### Density and mean nearest-neighbour distance for crystals that contain lanthanum

Calculations with PBE in VASP 6.6.1 supplied the density and mean nearest-neighbour distance shown here for 8 crystals that contain lanthanum. Only the formula is needed for the mean atomic mass, so it is not a result of the calculations.

```
crystal     structure  density (g/cm³)  mean nearest-neighbour distance (Å)  mean atomic mass (u)
LaAu3           Fm-3m            13.34                                3.090                 182.5
La2Au2GeSn       P3m1             9.42                                2.898                 143.8
La2ZnAgSb4      P-4m2             7.30                                3.055                 117.3
LaScCo2Te2      P-4m2             7.28                                2.720                  92.8
Na2La2Sb2O       Imm2             5.04                                2.722                  83.3
Ba2La2CuO6     I4/mmm             6.17                                2.251                  64.7
La3NbO7          Cmcm             6.18                                2.168                  56.5
La2Al8Mo       P4/mmm             4.20                                2.895                  53.6
```

- Sorting by mean atomic mass shows a tendency: the higher the mean atomic mass, the higher the density, with some departures.
- For Na2La2Sb2O (mean atomic mass 83.3 u, density 5.04 g/cm³) and La3NbO7 (mean atomic mass 56.5 u, density 6.18 g/cm³), the tendency fails: the higher mean atomic mass belongs to Na2La2Sb2O, yet its density is lower.
- The lower density of Na2La2Sb2O comes from the room its atoms take up, 27.460 Å³ per atom against 15.178 Å³ for La3NbO7. Density is mean atomic mass over volume per atom, and the larger volume outweighs the heavier atoms of Na2La2Sb2O.
- At 13.34 g/cm³, the density of LaAu3 is the highest listed. La2Al8Mo sits at the other end with 4.20 g/cm³.